This table gives change in volume per atom and distance to the site's neighbours for 9 point defects in crystals that contain germanium. None of these values are measured. They come from MS2 calculations carried out in VASP.

```
crystal   crystal structure                                                             defect  change in volume (%)  mean distance to neighbours (Å)
Si3Ge2Sn               P3m1  P-doped, +1% biaxial strain in the (0001) plane, cell of 24 atoms                 −1.35                             2.37
Si2Ge                  P3m1                                         Ga-doped, cell of 36 atoms                 −0.15                             2.40
NiPdGe               P4/nmm                                                             25% Co                 −0.12                             2.41
Pt2SiGe                Pmma                                                             25% Ga                 −0.63                             2.55
SiGe                   Pmma                                         Sb-doped, cell of 32 atoms                  1.52                             2.60
CoGe                  P2_13                                         Cu-doped, cell of 32 atoms                  0.74                             2.62
SiGe4                 I-4m2                                         Bi-doped, cell of 50 atoms                  1.36                             2.67
WGe2                 I4/mmm                                         Mo-doped, cell of 27 atoms                  0.04                             2.70
Zr2SiGe              P2_1/m                                                             25% Nb                 −3.18                             2.76
```

Knowing the distance to the site's neighbours of a crystal in this table tells you little about its change in volume per atom. The distance to the site's neighbours ranges from 2.37 Å for P-doped Si3Ge2Sn to 2.76 Å for Zr2SiGe with 25% Nb.